Using PBE in ABINIT 10.8.3, effective electron mass and band gap were calculated for 8 crystals of three elements, and the table gives the results. The crystal structures were relaxed beforehand with another method, LDA. Usually the band gaps from PBE fall below the measured ones.

```
crystal  structure  electron mass (mₑ)  band gap (eV)
BaHI        P4/nmm                0.46          2.440
Rb3ICl2      P-6m2                0.40          3.632
Na3ICl2      P-6m2                0.38          2.641
AlB3P4       P-43m                0.36          0.889
MgZnO2      P4/mmm                0.25          1.795
ScInN2        P3m1                0.22          1.621
LuInN2        P3m1                0.15          0.910
YInN2         P3m1                0.13          0.626
```

As a rule, a larger band gap goes with a larger effective electron mass in this table. Compare ScInN2 with AlB3P4: ScInN2 has the larger band gap, 1.621 eV against 0.889 eV, and still its effective electron mass (0.22 mₑ) is smaller than that of AlB3P4 (0.36 mₑ). BaHI shows the largest effective electron mass here (0.46 mₑ), YInN2 the smallest (0.13 mₑ).